**Maximum shift of a host atom and outward shift of the neighbours in point defects in crystals that contain antimony**

The table below lists the maximum shift of a host atom and outward shift of the neighbours of 12 point defects in crystals that contain antimony, all of which I calculated with LDA in CP2K.

| crystal | crystal structure | defect | max. shift of a host atom (Å) | mean outward shift of neighbours (Å) |
|---|---|---|---|---|
| BiSb3Te5Se | R3m | Se-on-Sb antisite (site 2 of 3), cell of 30 atoms | 0.124 | -0.05 |
| BiSb3Te6 | Cm | Bi-on-Sb antisite (site 2 of 3), cell of 30 atoms | 0.072 | 0.04 |
| GeBi2Sb2Te7 | P3m1 | Te vacancy (site 5 of 7), cell of 35 atoms | 0.338 | -0.04 |
| ZnSnSb2 | I-42d | Zn-on-Sn antisite, cell of 32 atoms | 0.170 | -0.17 |
| BiSbTe2Se | Cm | Te-on-Bi antisite (next to 1 Se and 5 Te), cell of 30 atoms | 0.086 | 0.00 |
| GaGe2SbTe5 | P3m1 | Sb vacancy, cell of 35 atoms | 0.236 | -0.05 |
| GeSb4Te7 | P-3m1 | Ge-on-Te antisite (site 4 of 4), cell of 36 atoms | 0.206 | -0.21 |
| Ga5InSb4As2 | P3m1 | Ga vacancy (site 4 of 5), cell of 35 atoms | 0.508 | -0.35 |
| GeBiSb3Te7 | P3m1 | Sb-on-Te antisite (site 4 of 7), cell of 36 atoms | 0.091 | -0.08 |
| Al5InSb6 | Pm | Sb vacancy (site 5 of 6), cell of 23 atoms | 0.725 | -0.21 |
| Ga2SbAs | P-4m2 | Sb vacancy, cell of 31 atoms | 0.772 | -0.37 |
| KCdSb | P4/nmm | K vacancy, cell of 47 atoms | 0.094 | -0.02 |

No crystal here exceeds the maximum shift of a host atom of the Sb vacancy in Ga2SbAs, which is 0.772 Å, and none falls below that of the Bi-on-Sb antisite in BiSb3Te6, which is 0.072 Å. Where one crystal has a larger maximum shift of a host atom than another, its outward shift of the neighbours is usually smaller. The Te vacancy in GeBi2Sb2Te7 has a larger maximum shift of a host atom than the Zn-on-Sn antisite in ZnSnSb2 (0.338 Å against 0.170 Å), yet its outward shift of the neighbours is larger: -0.04 Å against -0.17 Å.